This table gives calculated values of the change in volume per atom and distance to the site's neighbours for 17 aluminium-doped crystals that contain oxygen. All values come from PBEsol calculations run in the unnamed code.

| crystal | crystal structure | defect | change in volume (%) | mean distance to neighbours (Å) |
|---|---|---|---|---|
| MnH4Cl2O2 | C2/m | Al-doped, cell of 36 atoms | -4.24 | 1.8861 |
| PbO2 | Pa-3 | Al-doped, cell of 48 atoms | -2.72 | 1.9505 |
| Ti2MnCdO6 | Pc | Al-doped, cell of 40 atoms | -2.02 | 2.2258 |
| Ga3InCu4O8 | P2/m | Al-doped, cell of 32 atoms | -1.02 | 1.9573 |
| LaSc2RuO6 | R3 | Al-doped, cell of 40 atoms | -0.92 | 1.9695 |
| GaCuO2 | Pna2_1 | Al-doped, cell of 32 atoms | -0.67 | 1.7835 |
| GaAgO2 | R-3m | Al-doped, cell of 52 atoms | -0.63 | 1.9306 |
| ZnCdO2 | Pmn2_1 | Al-doped, cell of 32 atoms | -0.54 | 1.8047 |
| Fe3O4 | Fd-3m | Al-doped, cell of 28 atoms | -0.46 | 1.9233 |
| MgZnSn2O6 | R3 | Al-doped, cell of 40 atoms | -0.34 | 1.9299 |
| Zn3CoO4 | Pm | Al-doped, cell of 32 atoms | -0.33 | 1.7998 |
| BaNiO2 | Cmcm | Al-doped, cell of 32 atoms | 0.26 | 1.8524 |
| La2Zn2SbAsO2 | P4mm | Al-doped, cell of 32 atoms | 0.36 | 2.7948 |
| Mg3Zn2O5 | R-3m | Al-doped, cell of 70 atoms | 0.42 | 1.9670 |
| Mg5Zn2O7 | C2/m | Al-doped, cell of 42 atoms | 0.86 | 1.9755 |
| MgZnO2 | P4/mmm | Al-doped, cell of 32 atoms | 1.24 | 1.9877 |
| CaZnO2 | P-4m2 | Al-doped, cell of 32 atoms | 9.76 | 1.8113 |

For these crystals, knowing the change in volume per atom tells you little about the distance to the site's neighbours. The largest change in volume per atom in the table belongs to Al-doped CaZnO2 and the smallest change in volume per atom to Al-doped MnH4Cl2O2. Averaged over the 8 crystals that contain zinc, the change in volume per atom comes to 1.43 %. The other crystals average -1.38 %.